The table below lists the calculated formation energy, lattice parameter a and density of 16 crystals of space group P3m1 that contain phosphorus, obtained with TPSS in VASP. Mean atomic masses need no calculation of this kind, since they follow from the formula.

| crystal | formation energy (eV/atom) | mean atomic mass (u) | a (Å) | density (g/cm³) |
|---|---|---|---|---|
| AlSbAsP | -0.1096 | 63.7 | 3.90 | 3.709 |
| AlBiAsP | -0.1138 | 85.5 | 3.96 | 5.059 |
| Al3Sb2P | -0.2239 | 59.2 | 4.22 | 3.694 |
| AlTlAsP | -0.1034 | 84.3 | 4.13 | 5.493 |
| GaInAsP | -0.2204 | 72.6 | 4.10 | 4.866 |
| Al2Ga3InP6 | -0.4325 | 47.0 | 3.92 | 3.625 |
| Al6SbP5 | -0.5102 | 36.5 | 3.95 | 2.752 |
| In6SbP5 | -0.1443 | 80.5 | 4.27 | 4.813 |
| Al3As2P | -0.5357 | 43.6 | 3.98 | 3.240 |
| MgCd2AsP | -0.2444 | 71.0 | 4.26 | 5.458 |
| AlGa2SbP2 | -0.3055 | 58.4 | 4.03 | 4.153 |
| B6Sb5P | 0.3359 | 58.7 | 3.65 | 5.667 |
| AlInAsP | -0.3358 | 61.9 | 4.09 | 4.179 |
| Ga6SbP5 | -0.3141 | 57.9 | 3.95 | 4.381 |
| MgHg2AsP | -0.0053 | 106.3 | 4.27 | 7.991 |
| Al3PN2 | -0.8922 | 23.3 | 3.31 | 2.908 |

Mean atomic mass and lattice parameter a tend to move together here, a higher mean atomic mass mostly coming with a larger lattice parameter a. Against the tendency, AlBiAsP combines a higher mean atomic mass than Al3Sb2P (85.5 u against 59.2 u) with a lattice parameter a that is smaller (3.96 Å against 4.22 Å). Whether every one of these crystals can actually be made is not shown by such calculations. Some exist only on paper.